Using VASP 6.6.1 and optB86b-vdW, I worked out the ionisation energy and minimum direct gap of 7 single layers. The results are gathered in the table. The geometries were relaxed beforehand, using r2SCAN+rVV10.

| crystal | ionisation energy (eV) | minimum direct gap (eV) |
|---|---|---|
| Sn3Se3S | 5.00 | 0.725 |
| SnBiSbTe4 | 5.10 | 0.848 |
| GeBiSbTe4 | 5.15 | 0.964 |
| Sn2TeSe | 4.42 | 0.964 |
| PbBi2Te4 | 5.53 | 1.290 |
| Ag2WSe4 | 5.19 | 1.323 |
| GeSnS3 | 5.79 | 1.981 |

The minimum direct gap and the ionisation energy largely move in step: the larger the one, the higher the other, as a rule. The rule does not hold for Sn2TeSe compared with SnBiSbTe4. Its minimum direct gap is larger (0.964 eV versus 0.848 eV), but its ionisation energy is lower (4.42 eV versus 5.10 eV). Of all the crystals in the table, GeSnS3 has the largest minimum direct gap, 1.981 eV. The smallest minimum direct gap, 0.725 eV, belongs to Sn3Se3S.